# Calculated maximum atomic spin moments for crystals that contain oxygen

For 13 crystals that contain oxygen, the table gives the maximum atomic spin moments as calculated with revTPSS in VASP. One column is not a calculated result: the mean atomic mass, which is fixed by the formula.

```
crystal   structure  mean atomic mass (u)  max. spin moment of an atom (μB)
NdO       rock salt                 80.12                             3.127
KHf2TiO6       Amm2                 53.99                             0.880
LaFeO3          R3m                 48.55                             3.709
FeSbO3          R3m                 45.12                             3.791
TiV2WO8          Pm                 38.47                             1.533
NiO            R-3m                 37.35                             1.417
Ga2FeO4      spinel                 37.04                             3.519
CaFeSO       Cmc2_1                 36.00                             3.131
FeNi2O4      spinel                 33.89                             3.610
Mn2FeO4      spinel                 32.82                             3.838
CrCoO4         Pnma                 29.15                             0.617
NaCrO2         C2/m                 26.75                             2.748
FeHO2          C2/c                 22.21                             3.807
```

Comparing the mean atomic mass with the maximum atomic spin moment does not reveal any clear pattern here. Mn2FeO4 has the largest maximum atomic spin moment in the table, 3.838 μB, and CrCoO4 the smallest, 0.617 μB. Grouping the crystals helps here: the 7 that contain iron have a mean maximum atomic spin moment of 3.629 μB, the rest a mean of 1.720 μB.

Some of the crystals here exist only on paper, and calculations such as these do not reveal which of them can be made.